# A table of mean nearest-neighbour distance and Young's modulus for crystals of space group Amm2 that contain palladium

The following table collects mean nearest-neighbour distance and Young's modulus for 10 crystals of space group Amm2 that contain palladium. These are calculated values, obtained with PET-OMat-S using UPET 0.3.1.

```json
[
  {"crystal": "Co2Ni2PdPt3", "mean nearest-neighbour distance (Å)": 2.627, "Young's modulus (GPa)": 230.2},
  {"crystal": "Co2Ni2Pd3Pt", "mean nearest-neighbour distance (Å)": 2.624, "Young's modulus (GPa)": 206.1},
  {"crystal": "ZrTiPdSi3", "mean nearest-neighbour distance (Å)": 2.624, "Young's modulus (GPa)": 142.1},
  {"crystal": "Fe2CoPd3", "mean nearest-neighbour distance (Å)": 2.592, "Young's modulus (GPa)": 124.6},
  {"crystal": "Fe3CoAuPd", "mean nearest-neighbour distance (Å)": 2.558, "Young's modulus (GPa)": 168.9},
  {"crystal": "MnFeCo3Pd3", "mean nearest-neighbour distance (Å)": 2.555, "Young's modulus (GPa)": 165.1},
  {"crystal": "Ti2TaNiPd2Ge3", "mean nearest-neighbour distance (Å)": 2.502, "Young's modulus (GPa)": 154.7},
  {"crystal": "MnFeNi5Pd", "mean nearest-neighbour distance (Å)": 2.496, "Young's modulus (GPa)": 218.6},
  {"crystal": "Ti2TaNi2PdGe3", "mean nearest-neighbour distance (Å)": 2.477, "Young's modulus (GPa)": 178.7},
  {"crystal": "Co2Pd4Si3", "mean nearest-neighbour distance (Å)": 2.362, "Young's modulus (GPa)": 167.0}
]
```

The mean nearest-neighbour distance of Co2Ni2PdPt3, 2.627 Å, is the largest in the table, while that of Co2Pd4Si3, 2.362 Å, is the smallest. No clear connection between the Young's modulus and the mean nearest-neighbour distance can be seen among the crystals listed.